This screening covered 9 films that contain boron. Their ionisation energy, electron affinity and minimum direct gap were computed with r2SCAN in VASP and are collected in the table. All calculations start from structures previously relaxed with PBEsol.

```
crystal,crystal structure,film,ionisation energy (eV),electron affinity (eV),minimum direct gap (eV)
Al2B3SbN6(11-20),–,"8 Å, Sb at the surface",5.4,2.40,2.988
BN(11-20),wurtzite,7.6 Å,6.9,2.32,4.841
In2BAsP2(100),I-4m2,3.8 Å,4.5,3.99,0.472
AlBN2(11-20),R3m,8.5 Å,5.2,2.23,3.035
InBAsP(11-20),P3m1,3.7 Å,5.6,4.30,1.304
LaBO3(010),–,"8 Å, O at the surface",6.6,2.53,4.058
Ga2BSb2As(100),Imm2,7.9 Å,4.6,4.33,0.238
B3PN2(11-20),P3m1,5.5 Å,5.4,4.04,1.352
AlBAs2(11-20),R3m,9.2 Å,5.1,4.51,1.071
```

- Ga2BSb2As(100) and BN(11-20) mark the lower and upper limits of the minimum direct gap, with 0.238 eV and 4.841 eV respectively.
- On the whole, the larger the minimum direct gap, the higher the ionisation energy.
- The rule does not hold for every pair. Although AlBN2(11-20) has the larger minimum direct gap (3.035 eV, compared with 1.304 eV for InBAsP(11-20)), its ionisation energy of 5.2 eV is lower than the 5.6 eV of InBAsP(11-20).